# Calculated density and mean nearest-neighbour distance for crystals that contain strontium

I ran SevenNet-l3i5 calculations in SevenNet 0.13.0 for 10 crystals that contain strontium. The table gives their density and mean nearest-neighbour distance. The mean atomic mass is simply taken from the composition.

| crystal | structure | density (g/cm³) | mean nearest-neighbour distance (Å) | mean atomic mass (u) |
|---|---|---|---|---|
| Na2SrCdSb2 | Pmc2_1 | 4.51 | 3.103 | 81.6 |
| Sr3Hf2O7 | I4/mmm | 6.76 | 2.201 | 61.0 |
| SrCuPbO4 | I4mm | 7.45 | 2.121 | 60.3 |
| SrCaPBr | P4/mmm | 3.45 | 2.937 | 59.6 |
| Ba2SrCdFe2O6 | C2/m | 5.83 | 2.224 | 56.9 |
| BaSrHfTiO6 | F-43m | 6.69 | 2.181 | 54.7 |
| SrZrCu4Si4 | P4mm | 5.69 | 2.483 | 54.5 |
| Sr2RuSnO6 | P4/mmm | 6.12 | 2.174 | 49.1 |
| Sr2TaAlO6 | Fm-3m | 6.55 | 2.109 | 47.9 |
| Sr2NbRuO6 | C2/m | 5.91 | 2.130 | 46.5 |

Density and mean nearest-neighbour distance mostly move in opposite directions. Where the density is higher, the mean nearest-neighbour distance is usually smaller. Against this, Sr3Hf2O7 has a higher density than Sr2NbRuO6 (6.76 g/cm³ against 5.91 g/cm³). Its mean nearest-neighbour distance, 2.201 Å, is larger than that of Sr2NbRuO6, 2.130 Å. The mean nearest-neighbour distance ranges from 2.109 Å for Sr2TaAlO6 to 3.103 Å for Na2SrCdSb2.